### The Fermi velocity and density of states near the Fermi level of crystals that contain tungsten

Using FLEUR at the LDA+SOC level, the Fermi velocity and density of states near the Fermi level were worked out for 8 crystals that contain tungsten, as the table shows. The atomic positions and cells came from an earlier relaxation with PBEsol. The mean atomic mass in the table was not a result of the calculations. It followed directly from the chemical formula.

```
crystal	mean Fermi velocity (×10⁵ m/s)	DOS within 0.2 eV of the Fermi level (states/eV per atom)	mean atomic mass (u)
TiW2 (CdI2 type)	3.626	1.044	138.52
VW2 (Fmmm)	6.380	0.522	139.54
W2Mo (CdI2 type)	7.580	0.506	154.54
W2Mo (I4/mmm)	7.075	0.504	154.54
NbW2 (CdI2 type)	7.658	0.456	153.53
TaW2 (CdI2 type)	7.681	0.414	182.88
TaW2 (I4/mmm)	7.788	0.407	182.88
NbW2 (I4/mmm)	7.860	0.397	153.53
```

The Fermi velocity and the density of states near the Fermi level tended to move in opposite directions in this table. The tendency did not hold for W2Mo (CdI2 type) and W2Mo (I4/mmm). Although W2Mo (CdI2 type) had the higher Fermi velocity, 7.580 ×10⁵ m/s against 7.075 ×10⁵ m/s, its density of states near the Fermi level was higher (0.506 states/eV per atom against 0.504 states/eV per atom).